This table lists the effective hole mass and band gap of 15 crystals that contain oxygen, which I calculated with RPBE in VASP. All structures come from an earlier relaxation with PBE, and I used them as they were.

| crystal | structure | hole mass (mₑ) | band gap (eV) |
|---|---|---|---|
| NbPb2SbO6 | Amm2 | 0.5 | 1.70 |
| NbBiO4 | I-4m2 | 0.8 | 1.05 |
| ScAlO3 | R3c | 1.1 | 4.76 |
| NaLaZr2O6 | I-42m | 1.3 | 3.69 |
| Mg2ZnGeO4 | P2/m | 1.3 | 1.68 |
| HfCdO3 | Cm | 1.5 | 2.16 |
| SrCaTiO4 | I4mm | 1.5 | 1.93 |
| AlGaIn2O6 | R3 | 1.7 | 2.05 |
| LiTaO3 | R-3c | 1.8 | 3.25 |
| ScInO3 | R3c | 1.9 | 2.80 |
| AuReO4 | I4_1/a | 2.2 | 1.59 |
| KLiNb2O6 | R3m | 2.2 | 1.08 |
| ZrHfGe2O8 | I-4m2 | 2.5 | 4.06 |
| AlInCdO4 | R3m | 2.8 | 1.06 |
| LiReO4 | Fd-3m | 2.9 | 4.11 |

Knowing the effective hole mass of a crystal in this table tells little about its band gap. Of the crystals in the table, 3 contain niobium. Their mean effective hole mass is 1.2 mₑ, while the others average 1.9 mₑ. Band gaps calculated with RPBE are usually smaller than measured ones.